For this exercise we calculated the maximum zone-centre phonon frequency without LO shift, mean nearest-neighbour distance and formation energy of 7 crystals of space group P-6m2 that contain nitrogen with PBEsol, using GPAW, and collected the results in the table. The column with the mean atomic mass comes straight from the formula, not from the calculations.

| crystal | mean atomic mass (u) | max. phonon at Γ, no LO shift (cm⁻¹) | mean nearest-neighbour distance (Å) | formation energy (eV/atom) |
|---|---|---|---|---|
| Na6BiN | 45 | 285.2 | 2.698 | 0.071 |
| Na6PN | 23 | 278.8 | 2.640 | 0.024 |
| TaWN2 | 98 | 565.6 | 2.191 | -0.788 |
| HfVN2 | 64 | 672.9 | 2.128 | -1.372 |
| YNbSN2 | 48 | 796.2 | 2.181 | -1.496 |
| HfTaN2 | 97 | 664.1 | 2.209 | -1.540 |
| ZrTiN2 | 42 | 681.9 | 2.175 | -1.808 |

No crystal in the table exceeds YNbSN2 in maximum zone-centre phonon frequency without LO shift (796.2 cm⁻¹), and none falls below Na6PN (278.8 cm⁻¹). In most cases, the crystal with the larger mean nearest-neighbour distance has the lower maximum zone-centre phonon frequency without LO shift. Compare YNbSN2 with HfVN2. Although YNbSN2 has the larger mean nearest-neighbour distance of the two (2.181 Å against 2.128 Å), its maximum zone-centre phonon frequency without LO shift of 796.2 cm⁻¹ is higher than the 672.9 cm⁻¹ of HfVN2. Although TaWN2 and YNbSN2 agree closely in mean nearest-neighbour distance (2.191 Å and 2.181 Å), the maximum zone-centre phonon frequency without LO shift of TaWN2 is 565.6 cm⁻¹ and that of YNbSN2 is 796.2 cm⁻¹.